This table covers 8 crystals that contain strontium. Listed are elastic constant C33, volume per atom and elastic constant C13, calculated at the optB88-vdW level with SIESTA 5.4.2.

```
crystal  structure  C33 (GPa)  volume per atom (Å³)  C13 (GPa)
SrCuO2      P4/mmm     169.02                  13.6       43.0
SrZnO2      P4/mmm     164.48                  14.2       28.3
SrPbF4        R-3m     116.22                  16.8       62.9
BaSrF4        R-3m     117.46                  17.9       56.0
Sr2NF         R-3m      93.09                  18.9       35.5
SrC2        I4/mmm     196.50                  19.1       14.4
SrSi2       I4/mmm     123.51                  28.6       -2.0
SrGe2       I4/mmm     128.18                  29.6        2.5
```

Volume per atom is largest for SrGe2 (29.6 Å³) and smallest for SrCuO2 (13.6 Å³). Crystals with a larger volume per atom mostly have a lower elastic constant C13.

SrPbF4 and SrCuO2 do not fit this pattern. Volume per atom is larger for SrPbF4 (16.8 Å³ against 13.6 Å³), while its elastic constant C13 is higher (62.9 GPa against 43.0 GPa). Down the group, volume per atom rises at each step: SrC2 19.1 Å³, SrSi2 28.6 Å³, SrGe2 29.6 Å³.